### Volume per atom and density for a set of crystals that contain tin

For 14 crystals that contain tin, the volume per atom and density were calculated with MACE-MPA-0 using MACE. The results are collected in the following table. Unlike the other columns, the mean atomic mass is not obtained from the calculations but from the composition.

```
crystal	structure	mean atomic mass (u)	volume per atom (Å³)	density (g/cm³)
SnPb3S4	P4/mmm	108.6	26.7	6.752
La2SnPbSe6	I4/m	107.8	29.4	6.077
CuAu5Sn6	P-3m1	146.7	23.1	10.543
Mg4SnPbP4	I-42m	54.7	21.8	4.169
SrMnSn2	I4/mmm	95.0	28.6	5.511
Ge5Sn	P3m1	80.3	25.2	5.286
Ti4GaSn	P-3m1	63.3	17.3	6.088
Sn2O	CdI2 type	84.5	20.3	6.893
GeSnC14	P-4m2	22.5	7.4	5.052
NbSnPb2O6	I4/m	72.2	14.0	8.561
NaSnBi2	P4/mmm	139.9	29.5	7.872
ZnPt6Sn	P4/mmm	169.3	15.9	17.661
ZrSiGeSnO8	P-1	36.6	10.8	5.643
KLaSn2O6	Fm-3m	51.1	13.7	6.196
```

Of the crystals in the table, ZnPt6Sn has the highest density (17.661 g/cm³) and Mg4SnPbP4 the lowest (4.169 g/cm³). In most cases, a crystal with a higher mean atomic mass also has a higher density. La2SnPbSe6 and NbSnPb2O6 run against this tendency. La2SnPbSe6 has the higher mean atomic mass of the two (107.8 u against 72.2 u), yet its density is lower (6.077 g/cm³ against 8.561 g/cm³). La2SnPbSe6 has heavier atoms than NbSnPb2O6, yet it is less dense. The reason is the volume per atom, 29.4 Å³ for La2SnPbSe6 and 14.0 Å³ for NbSnPb2O6, which outweighs the difference in mass. Likewise, SrMnSn2 does not follow the tendency when set beside KLaSn2O6. Its mean atomic mass is higher (95.0 u against 51.1 u for KLaSn2O6), and yet its density (5.511 g/cm³) is lower than that of KLaSn2O6 (6.196 g/cm³). That SrMnSn2 is less dense than KLaSn2O6 while having heavier atoms is due to the space they take up: 28.6 Å³ per atom, compared with 13.7 Å³ in KLaSn2O6.